What follows are calculated minimum direct gaps for 17 crystals that contain nitrogen. I did the calculations in Quantum ESPRESSO 7.5 at the AM05 level. The crystal structures I started from were relaxed with PBEsol. The mean atomic mass is not something I calculated. It follows directly from the formula.

```
crystal           minimum direct gap (eV)  mean atomic mass (u)
Si3N4 (P6_3/m)                        4.4                 20.04
Sc3In5N8 (Cmm2)                       0.9                 51.31
Sc2Al3GaN6 (Cm)                       3.0                 27.05
Sc2AlGaN4 (Imm2)                      0.7                 30.33
Al3In2N5 (R3m)                        1.0                 38.06
ScGa5N6 (Cm)                          2.2                 39.80
Al6GaN7 (R3m)                         3.2                 23.55
ScInN2 (Pm)                           1.6                 46.95
ScGaN2 (R-3m)                         1.2                 35.67
YSc2Al3N6 (Cm)                        2.7                 28.65
GaInN2 (P3m1)                         0.4                 53.14
Al4InN5 (R3m)                         1.4                 29.28
ScGaIn2N4 (R3m)                       1.3                 50.04
Al2InN3 (P-3m1)                       2.9                 35.13
Ga3InN4 (Cm)                          1.0                 47.50
LaScInN3 (Imm2)                       0.4                 56.78
Sc2GaN3 (Immm)                        1.7                 33.61
```

With a mean atomic mass of 35.67 u, ScGaN2 is close to Al2InN3 at 35.13 u. Their minimum direct gaps, though, are 1.2 eV and 2.9 eV. As far as I can see, minimum direct gap tends to drop as mean atomic mass rises in this set. An exception I noticed is ScInN2: its mean atomic mass of 46.95 u is above the 30.33 u of Sc2AlGaN4, but its minimum direct gap, 1.6 eV, is larger than the 0.7 eV I get for Sc2AlGaN4. I see this again for ScGa5N6 against Al4InN5. The values of 39.80 u and 29.28 u make ScGa5N6 the one with the higher mean atomic mass, whereas its minimum direct gap, at 2.2 eV, is larger than the value for Al4InN5, 1.4 eV. If I take only the 9 crystals that contain indium, the minimum direct gap averages 1.2 eV. The others average 2.4 eV.